Computed elastic constant C12, entropy at 298 K and elastic constant C13 for crystals that contain fluorine

Each row is one of 12 crystals that contain fluorine, and the columns give its elastic constant C12, entropy at 298 K and elastic constant C13 as calculated with PET-OMAD-S using UPET.

```
crystal	structure	C12 (GPa)	entropy at 298 K (J/(K·mol of atoms))	C13 (GPa)
CaAgTeF	P4/nmm	42.5	39.2	44.44
PbBrF	P4/nmm	40.1	44.3	35.61
BaAgSF	P4/nmm	33.6	38.3	41.54
SrBrF	P4/nmm	27.8	36.6	33.29
KHF2	I4/mcm	25.6	26.3	13.51
CaZnAsF	P4/nmm	24.9	32.2	39.34
KAuF4	I4/mcm	16.4	32.6	18.12
NaHF2	R-3m	14.9	22.3	26.88
LuOF	R-3m	12.7	24.6	87.32
CdPtF6	R-3	10.1	27.3	27.90
BeF2	P3_121	5.7	18.2	4.99
ZnPdF6	R-3	3.5	23.6	34.86
```

Compare the elastic constant C12 and entropy at 298 K columns: a higher elastic constant C12 tends to go with a higher entropy at 298 K. An exception is KHF2: its elastic constant C12 is higher than that of KAuF4 (25.6 GPa against 16.4 GPa), yet its entropy at 298 K is lower (26.3 J/(K·mol of atoms) against 32.6 J/(K·mol of atoms)). Some of these crystals exist only on paper, and calculations like these do not show which of them can be made.